## Formation energy, volume per atom and density of crystals of four elements

For 9 crystals of four elements, the formation energy, volume per atom and density were obtained from PBE+D3(BJ) calculations carried out in Quantum ESPRESSO, and the results are compiled below.

```
crystal    structure  formation energy (eV/atom)  volume per atom (Å³)  density (g/cm³)
CaBiS2F       P4/nmm                      −1.889                 21.12             5.22
ZnHgTeSe         R3m                      −0.242                 28.68             6.84
SrCdAsBr        Pmm2                      −0.968                 29.64             4.97
AlB5As3N3         C2                      −0.147                 15.80             3.05
GaCuH4O4        P2/m                      −0.966                  8.45             3.95
AlCuSeO          R3m                      −0.826                 14.75             5.22
GaB3P2N2      P2_1/m                      −0.059                 13.18             3.02
LiHN2O6          R32                       0.923                  9.48             2.31
AuSbPF          P3m1                      −0.289                 22.02             6.95
```

A larger volume per atom is generally accompanied by a higher density, although the trend is not strict. This tendency is not followed by SrCdAsBr and AuSbPF. Although the volume per atom of SrCdAsBr is larger (29.64 Å³ against 22.02 Å³), its density of 4.97 g/cm³ is lower than the 6.95 g/cm³ of AuSbPF. Density is obtained as the mean atomic mass over the volume per atom, and conversion from u/Å³ to g/cm³ is made with a factor of 1.6605. The largest volume per atom is found for SrCdAsBr (29.64 Å³), the smallest for GaCuH4O4 (8.45 Å³).